### Data on crystals that contain bromine: band gaps

The table below lists the band gaps of 15 crystals that contain bromine, calculated with LDA in GPAW. With r2SCAN+D3(BJ), the crystal structures had been relaxed prior to the calculations reported here. No calculation is needed for the mean atomic mass, which is determined by the formula.

| crystal | structure | mean atomic mass (u) | band gap (eV) |
|---|---|---|---|
| TiPBr | P3m1 | 52.91 | 1.18 |
| NbBrN | Pmn2_1 | 62.27 | 0.00 |
| ZrHf2TiBr4N4 | Fmm2 | 72.64 | 1.31 |
| CuBr2 | C2/m | 74.45 | 0.00 |
| CdGeBr6 | R3 | 83.06 | 1.17 |
| YBr | P-3m1 | 84.41 | 0.00 |
| SnBr4 | P2_1/c | 87.67 | 2.29 |
| TeBr4 | I4_1/amd | 89.44 | 2.27 |
| ZrHfBr8 | P2 | 90.89 | 2.61 |
| BiSBr | Pnma | 106.98 | 1.80 |
| WAsBr | Pm | 112.89 | 0.00 |
| MoTe4Br | P-1 | 114.38 | 0.76 |
| W2As2IBr | Pm | 120.72 | 0.00 |
| Au5HBr4 | I4/mmm | 130.55 | 0.00 |
| HgBr | I4/mmm | 140.25 | 1.76 |

The band gap and the mean atomic mass show no clear relation in this table.